The table lists the distance to the site's neighbours and density of states near the Fermi level of 11 point defects in crystals that contain germanium, calculated with r2SCAN in VASP 6.6.1.

| crystal | crystal structure | defect | mean distance to neighbours (Å) | DOS within 0.4 eV of the Fermi level (states/eV per atom) |
|---|---|---|---|---|
| Ge5Sn3 | P-43m | 8.33% C | 2.1006 | 0.07 |
| Si7Ge | R-3m | B-doped, cell of 32 atoms | 2.2049 | 0.44 |
| Si5Ge2C3 | I-4m2 | 20% In | 2.2096 | 0.12 |
| Si4Ge3C | R3m | 6.25% Al | 2.3816 | 0.11 |
| Ge3Sn | R3m | 14.3% In | 2.5934 | 0.14 |
| In2GeTe4 | – | As-doped, sheet, cell of 28 atoms | 2.6414 | 0.26 |
| Ni4Pt3SiGe3 | P3m1 | 11.1% Sb | 2.6440 | 0.35 |
| PdIrGe | P4/nmm | Bi-doped, cell of 24 atoms | 2.6747 | 0.63 |
| HfTiSi2Ge2 | F222 | Ta-doped, cell of 36 atoms | 2.8004 | 0.30 |
| TiVSiGe | Pmm2 | 25% In | 2.8291 | 0.68 |
| LaPd2Ge2 | I4/mmm | Sr-doped, cell of 25 atoms | 3.3611 | 0.55 |

The density of states near the Fermi level tended to be higher where the distance to the site's neighbours was larger, with some exceptions. Compared with B-doped Si7Ge, Ge3Sn with 14.3% In had a larger distance to the site's neighbours (2.5934 Å against 2.2049 Å) but a lower density of states near the Fermi level (0.14 states/eV per atom against 0.44 states/eV per atom), contrary to the trend. A similar distance to the site's neighbours did not imply a similar density of states near the Fermi level: Ta-doped HfTiSi2Ge2 (2.8004 Å) and TiVSiGe with 25% In (2.8291 Å) had values of density of states near the Fermi level of 0.30 states/eV per atom and 0.68 states/eV per atom, respectively. The largest distance to the site's neighbours in the set belonged to Sr-doped LaPd2Ge2, at 3.3611 Å, while Ge5Sn3 with 8.33% C had the smallest distance to the site's neighbours, at 2.1006 Å.